Listed here are 10 crystals of space group Pm that contain sulfur together with their longitudinal speed of sound and Debye temperature, as calculated in VASP at the PBEsol level.

```
crystal      longitudinal speed of sound (km/s)  elastic Debye temperature (K)
AlGaIn2SeS3                               3.706                          259.9
Mg2ZnCdS4                                 5.197                          293.1
Al4SeS3                                   4.513                          284.7
Fe2SeS3                                   7.552                          639.5
Fe2Se3S                                   6.462                          524.3
Cd4Te2SeS                                 3.418                          169.1
Zn2Cd2Se3S                                4.052                          227.3
Zn3CdSeS3                                 4.735                          287.4
Al3InS4                                   4.115                          300.7
K2Y2S3O                                   4.930                          334.5
```

Fe2SeS3 has the highest longitudinal speed of sound in the table, at 7.552 km/s, while Cd4Te2SeS has the lowest, at 3.418 km/s. There is a broad tendency for the longitudinal speed of sound and the Debye temperature to rise together, with some exceptions. Zn3CdSeS3 and Al3InS4 run against this trend. The longitudinal speed of sound of Zn3CdSeS3 is higher (4.735 km/s versus 4.115 km/s), while its Debye temperature is lower (287.4 K versus 300.7 K).